Computed densities for crystals of two elements

Values for densities of 15 crystals of two elements come from optB88-vdW calculations run in CP2K. The mean atomic mass needs no calculation, just the formula.

```
crystal             density (g/cm³)  mean atomic mass (u)
VN (WC type)                    6.2                  32.5
Nb2O5 (Pmmn)                    4.4                  38.0
Al2Ru (Cmcm)                    6.1                  51.7
AlCu (R-3m)                     5.4                  45.3
SeO2 (P4_12_12)                 4.2                  37.0
Si3Sn2 (Imm2)                   4.1                  64.3
Sr2Pb3 (P4/mbm)                 7.3                 159.4
Hf3N4 (Fd-3m)                  10.7                  84.5
TiOs (CsCl type)               13.3                 119.0
ScCu (CsCl type)                5.3                  54.3
TiZn3 (Cu3Au type)              6.7                  61.0
TiSi2 (Fddd)                    4.0                  34.7
Ta3Nb2 (I4/mmm)                13.3                 145.7
LuN (rock salt)                11.7                  94.5
NbIr (P4/mmm)                  14.6                 142.6
```

NbIr tops the table in density with 14.6 g/cm³, while TiSi2 sits at the bottom with 4.0 g/cm³. A higher mean atomic mass usually goes with a higher density. Si3Sn2 breaks the pattern relative to VN, with a higher mean atomic mass (64.3 u vs 32.5 u) but a lower density (4.1 g/cm³ vs 6.2 g/cm³). Although the atoms of Si3Sn2 are heavier, each takes up 26.318 Å³ compared with 8.664 Å³ in VN. Density is mean atomic mass divided by volume per atom, so Si3Sn2 ends up the less dense of the two. Sr2Pb3 and TiOs also break the trend: Sr2Pb3 has the higher mean atomic mass (159.4 u against 119.0 u), yet its density is lower (7.3 g/cm³ against 13.3 g/cm³). Density is mean atomic mass over volume per atom. The volume per atom is 36.392 Å³ for Sr2Pb3 and 14.810 Å³ for TiOs, and that difference is large enough to make Sr2Pb3 less dense despite its heavier atoms. The density averages 10.8 g/cm³ over the 3 crystals that contain niobium and 7.1 g/cm³ over the rest.